# Calculated mean nearest-neighbour distance, elastic constant C12 and elastic constant C11 of crystals of space group R-3m that contain lead

The table lists the mean nearest-neighbour distance, elastic constant C12 and elastic constant C11 of 10 crystals of space group R-3m that contain lead. All values come from calculations with PET-MAD-S 1.6 in UPET.

```
crystal,mean nearest-neighbour distance (Å),C12 (GPa),C11 (GPa)
GaPd3Pb2,2.75,75.0,135.2
Pd3Pb2As,2.74,83.3,128.0
Al7Pb,2.82,59.3,105.8
SnPb6S7,2.98,32.0,91.2
CdPbSe2,2.92,44.2,86.5
Pb5Te2S3,3.06,27.6,79.6
MgPb3Se4,2.97,34.2,77.0
Pb2BrN,2.77,45.0,77.0
CdPbTe2,3.11,33.6,65.4
ZnPb3S4,2.84,72.7,63.9
```

The mean nearest-neighbour distance ranges from 2.74 Å for Pd3Pb2As to 3.11 Å for CdPbTe2. The table shows a tendency for the mean nearest-neighbour distance to be smaller when the elastic constant C12 is higher. Against the trend, the mean nearest-neighbour distance of ZnPb3S4 is larger than that of Pb2BrN, 2.84 Å against 2.77 Å, although its elastic constant C12 is higher, 72.7 GPa against 45.0 GPa.